UPET was used with PET-MAD-S 1.6 to calculate surface energy and mean nearest-neighbour distance. The calculations cover 11 films that contain arsenic. The table below gives the results.

| crystal | crystal structure | film | surface energy (J/m²) | mean nearest-neighbour distance (Å) |
|---|---|---|---|---|
| Al3Ga2Sb4As(11-20) | R3m | 6.5 Å | 0.646 | 2.582 |
| AlInSbAs(11-20) | R3m | 6.5 Å | 0.539 | 2.563 |
| In3AsP2(11-20) | P3m1 | 4.3 Å | 0.548 | 2.512 |
| Ta2AsP(100) | Imm2 | 8.4 Å | 2.583 | 2.488 |
| Na3AsS4(001) | I-43m | 10.5 Å | 0.311 | 2.434 |
| RuAs2(100) | Pnnm | 13.6 Å | 2.101 | 2.425 |
| Ga5As4P(11-20) | R3m | 8.1 Å | 0.697 | 2.405 |
| ZnGeAs2(11-20) | R3m | 8.0 Å | 0.635 | 2.389 |
| Al3Ga2As2P3(11-20) | R3m | 5.9 Å | 0.915 | 2.364 |
| Al3In2As2P3(11-20) | R3m | 4.0 Å | 0.642 | 2.363 |
| AlGa2BAs4(11-20) | P3m1 | 5.8 Å | 0.598 | 2.280 |

No clear tendency links the surface energy to the mean nearest-neighbour distance in these data. The surface energy is highest for Ta2AsP(100) (2.583 J/m²) and lowest for Na3AsS4(001) (0.311 J/m²).